## Computed band gaps of crystals of space group Cm

This table holds calculated band gaps for 17 crystals of space group Cm. The calculations used HSE06 and were run in the unnamed code. The crystal structures used here had been relaxed beforehand with r2SCAN. The mean atomic mass is fixed by the formula of each crystal, so it is not an output of the calculations.

| crystal | band gap (eV) | mean atomic mass (u) |
|---|---|---|
| B6PN5 | 2.3 | 13.82 |
| B6AsN5 | 1.4 | 17.48 |
| B6SbN5 | 0.0 | 21.39 |
| Li4Co3OF8 | 3.8 | 23.28 |
| YAl2InO6 | 4.4 | 35.37 |
| B4As3P | 1.7 | 37.37 |
| AlInBP3 | 1.3 | 40.92 |
| Al6As5P | 2.1 | 47.29 |
| Si5Ge2Sn | 0.9 | 50.55 |
| AlGa3In2P6 | 1.2 | 54.30 |
| AlGa2InAs2N2 | 0.0 | 57.39 |
| GaInP2 | 1.2 | 61.62 |
| VMoSiGe3 | 0.0 | 65.48 |
| In5As2P3 | 0.9 | 81.69 |
| TaCu5RhMo | 0.0 | 87.19 |
| Ga6Sb5As | 0.3 | 91.84 |
| PdPt3Si4 | 0.0 | 100.50 |

Where the band gap is larger, the mean atomic mass is mostly lower. Against this trend, AlGa3In2P6 has a mean atomic mass of 54.30 u, which is higher than the 21.39 u of B6SbN5, although its band gap of 1.2 eV is larger than the 0.0 eV of B6SbN5. Along B6PN5 2.3 eV, B6AsN5 1.4 eV, B6SbN5 0.0 eV, where one element moves down its group, the band gap falls step by step. Averaged over the 3 crystals that contain silicon, the band gap is 0.3 eV. For the rest it is 1.5 eV.